Crystals that contain sulfur: calculated band gaps

Using ABINIT with revPBE, band gaps were calculated for 8 crystals that contain sulfur. The table gives the results. Geometries come from an earlier relaxation with PBE+D3(BJ). The mean atomic mass is not a calculated result. It follows directly from the formula.

| crystal | structure | band gap (eV) | mean atomic mass (u) |
|---|---|---|---|
| BiSCl | Pnma | 1.86 | 92 |
| HfS2 | I-42d | 2.01 | 81 |
| Al2Ag2Se3S | P3m1 | 0.00 | 67 |
| HfS2 | Pa-3 | 0.52 | 81 |
| HfS2 | CdI2 type | 0.89 | 81 |
| HfS2 | P6_3mc | 1.00 | 81 |
| Al2Tl2Se3S | P3m1 | 0.74 | 91 |
| TaMoS4 | P-6m2 | 0.00 | 68 |

A larger band gap tends to come with a higher mean atomic mass in this set. HfS2 (I-42d) and Al2Tl2Se3S go against this: HfS2 (I-42d) has the larger band gap (2.01 eV against 0.74 eV), yet its mean atomic mass is lower, 81 u against 91 u.

Band gaps from revPBE tend to be smaller than measured.